The density, volume per atom and density of states near the Fermi level in this table belong to 13 crystals that contain molybdenum and result from calculations with HSE06 in the unnamed code. The column with the mean atomic mass follows from the formula and does not depend on the calculations.

| crystal | density (g/cm³) | mean atomic mass (u) | volume per atom (Å³) | DOS within 0.2 eV of the Fermi level (states/eV per atom) |
|---|---|---|---|---|
| MoC (WC type) | 8.86 | 54.0 | 10.121 | 0.153 |
| TaMo3N4 (P-3m1) | 10.92 | 65.6 | 9.973 | 0.273 |
| VMoN (Imma) | 8.18 | 53.6 | 10.894 | 0.293 |
| MoB (Cmcm) | 8.74 | 53.4 | 10.147 | 0.342 |
| Nb2MoCN2 (I4/mmm) | 8.46 | 53.6 | 10.526 | 0.363 |
| WMoN (Imma) | 13.61 | 97.9 | 11.951 | 0.385 |
| HfMo3N4 (I4/mmm) | 10.54 | 65.3 | 10.290 | 0.475 |
| Mo2C (P-31m) | 9.26 | 68.0 | 12.186 | 0.490 |
| VMo (CsCl type) | 8.67 | 73.4 | 14.067 | 0.550 |
| CoMo (CsCl type) | 9.53 | 77.4 | 13.497 | 0.559 |
| Ta3Mo2 (R-3m) | 14.49 | 146.9 | 16.835 | 0.564 |
| Pt4Mo (I4/m) | 19.40 | 175.3 | 14.998 | 0.649 |
| V5Mo3 (P4/mmm) | 8.16 | 67.8 | 13.799 | 0.892 |

As the volume per atom rises, the density of states near the Fermi level tends to rise too. Compare VMoN and HfMo3N4: the volume per atom is 10.894 Å³ for VMoN and 10.290 Å³ for HfMo3N4, while the density of states near the Fermi level is 0.293 states/eV per atom and 0.475 states/eV per atom. So VMoN has the larger volume per atom but a lower density of states near the Fermi level. Another exception appears for Ta3Mo2 and V5Mo3. The volume per atom of Ta3Mo2 is larger than that of V5Mo3, at 16.835 Å³ versus 13.799 Å³, but Ta3Mo2 has a lower density of states near the Fermi level: 0.564 states/eV per atom compared with 0.892 states/eV per atom. The density of states near the Fermi level is highest for V5Mo3, at 0.892 states/eV per atom, and lowest for MoC, at 0.153 states/eV per atom.